The table lists the band gap, ionisation energy and electron affinity of 10 films with (001) faces, all calculated with PBE+D3(BJ) in Quantum ESPRESSO 7.5. Structural relaxation had been done beforehand with PBEsol.

```
crystal         crystal structure                     film  band gap (eV)  ionisation energy (eV)  electron affinity (eV)
Li3Cu2Br5(001)                  –  14 Å, Cu at the surface            0.8                     4.8                   3.957
SiGeO4(001)               P-42_1m                   16.7 Å            1.1                     6.3                   5.214
Li3Ag2Br5(001)                  –  14 Å, Ag at the surface            1.1                     4.8                   3.733
Zn3SbP5(001)                    –  14 Å, Sb at the surface            1.3                     4.4                   3.095
ZnP2(001)                       –   14 Å, P at the surface            1.5                     5.0                   3.521
SiO2(001)                  rutile                    6.7 Å            2.5                     6.8                   4.335
RbSO2F(001)                P2_1/m                   13.6 Å            4.1                     6.3                   2.189
Na2Li3Br5(001)                  –  14 Å, Na at the surface            4.7                     6.1                   1.391
RbCl(001)               rock salt                   13.1 Å            4.8                     6.0                   1.191
LiBr(001)                       –  14 Å, Li at the surface            5.0                     6.6                   1.580
```

The largest band gap in the table, 5.0 eV, was found for LiBr(001). The smallest, 0.8 eV, was found for Li3Cu2Br5(001). In most cases, a larger electron affinity went with a smaller band gap. The tendency did not hold for SiO2(001) and Li3Ag2Br5(001). SiO2(001) had an electron affinity of 4.335 eV and a band gap of 2.5 eV, while Li3Ag2Br5(001) had 3.733 eV and 1.1 eV, so the larger electron affinity came with the larger band gap.